Calculated values of bulk modulus, elastic constant C11, mean nearest-neighbour distance and elastic constant C44 for 17 crystals of space group P-6m2 that contain carbon follow. Method: SevenNet-l3i5. Program: SevenNet 0.13.0.

| crystal | bulk modulus (GPa) | C11 (GPa) | mean nearest-neighbour distance (Å) | C44 (GPa) |
|---|---|---|---|---|
| ZnCr4GeC2 | 150 | 223 | 2.14 | 38.2 |
| TiNbAlC | 151 | 244 | 2.33 | 70.4 |
| ZnCr4SnC2 | 156 | 249 | 2.18 | 39.1 |
| Mo2SiC | 194 | 307 | 2.29 | 78.2 |
| Hf4AlGeC2 | 138 | 224 | 2.44 | 70.0 |
| NbVC2 | 245 | 367 | 2.10 | 74.5 |
| Zr3Ta2C5 | 243 | 375 | 2.33 | 6.0 |
| VTl2CS | 79 | 148 | 2.41 | 21.5 |
| KAgMo2C2 | 95 | 160 | 2.34 | 27.2 |
| Ta2Mo3C5 | 287 | 470 | 2.21 | 144.1 |
| Ta2Nb2CN3 | 322 | 452 | 2.23 | 143.2 |
| Ca2Sc2As2C | 73 | 97 | 2.61 | 32.4 |
| Nb2WCN2 | 256 | 428 | 2.19 | 39.7 |
| Ta2V3C5 | 270 | 431 | 2.15 | 94.6 |
| CrMo3C2N2 | 357 | 505 | 2.15 | 55.1 |
| TaNb2CN2 | 326 | 503 | 2.25 | 137.8 |
| TaV2C3 | 223 | 318 | 2.04 | 77.5 |

Range of the elastic constant C11: from 97 GPa for Ca2Sc2As2C to 505 GPa for CrMo3C2N2. Where the elastic constant C11 is higher, the bulk modulus is usually higher too. Hf4AlGeC2 runs against this: its elastic constant C11 is higher than that of ZnCr4GeC2 (224 GPa against 223 GPa), yet its bulk modulus is lower (138 GPa against 150 GPa). Averaged over the 4 crystals that contain nitrogen, the elastic constant C11 is 472 GPa. Averaged over the others, it is 278 GPa.